The table gives formation energy and volume per atom for 9 crystals of space group Cm that contain carbon, calculated with r2SCAN in GPAW 26.7.0.

| crystal | formation energy (eV/atom) | volume per atom (Å³) |
|---|---|---|
| Hf2Ti2CN3 | -1.7100 | 10.8 |
| HfTaC2 | -0.9637 | 11.8 |
| Ta3W3C5 | -0.3095 | 11.4 |
| Si4GeSnC6 | 0.0343 | 11.5 |
| Si6Ge5C | 0.1152 | 19.1 |
| SiGe4SnC6 | 0.3330 | 12.3 |
| Si3Ge7C2 | 0.3894 | 18.2 |
| Ge5SnC6 | 0.4212 | 12.6 |
| Si5Ge4C5 | 0.4828 | 13.7 |

The volume per atom is largest for Si6Ge5C and smallest for Hf2Ti2CN3. Volume per atom and formation energy tend to rise together in this table. The tendency fails for Si6Ge5C and Ge5SnC6: volume per atom 19.1 Å³ against 12.6 Å³, formation energy 0.1152 eV/atom against 0.4212 eV/atom. The crystal with the larger volume per atom, Si6Ge5C, has the lower formation energy.